**Selected films with (0001) faces: calculated density of states near the Fermi level and work function**

Listed below are 8 films with (0001) faces with their density of states near the Fermi level and work function. All values were computed with PBEsol using VASP.

| crystal | crystal structure | film | DOS within 0.2 eV of the Fermi level (states/eV per atom) | work function (eV) |
|---|---|---|---|---|
| Cu(0001) | – | 10 Å, Cu at the surface | 0.4 | 4.92 |
| CuPd(0001) | – | 8 Å, Pd at the surface | 0.4 | 5.37 |
| TaGe2(0001) | P6_222 | 13.5 Å | 0.6 | 4.42 |
| Pb(0001) | – | 15 Å, Pb at the surface | 0.7 | 3.88 |
| Ti2O3(0001) | R-3c | 9.3 Å | 1.0 | 3.18 |
| Nb2WMo2(0001) | R-3m | 4.6 Å | 1.2 | 3.67 |
| Zr(0001) | P6/mmm | 11.4 Å | 1.2 | 3.44 |
| La2Lu3(0001) | – | 13 Å, La at the surface | 1.8 | 3.23 |

- The table shows a broad inverse relation between work function and density of states near the Fermi level: a larger work function usually accompanies a lower density of states near the Fermi level.
- An exception is Nb2WMo2(0001): its work function is larger than that of Ti2O3(0001) (3.67 eV against 3.18 eV), yet its density of states near the Fermi level is higher (1.2 states/eV per atom against 1.0 states/eV per atom).
- The work function is largest for CuPd(0001) and smallest for Ti2O3(0001), at 5.37 eV and 3.18 eV respectively.
- Pair with matching work function but differing density of states near the Fermi level: Ti2O3(0001) (3.18 eV, 1.0 states/eV per atom) and La2Lu3(0001) (3.23 eV, 1.8 states/eV per atom).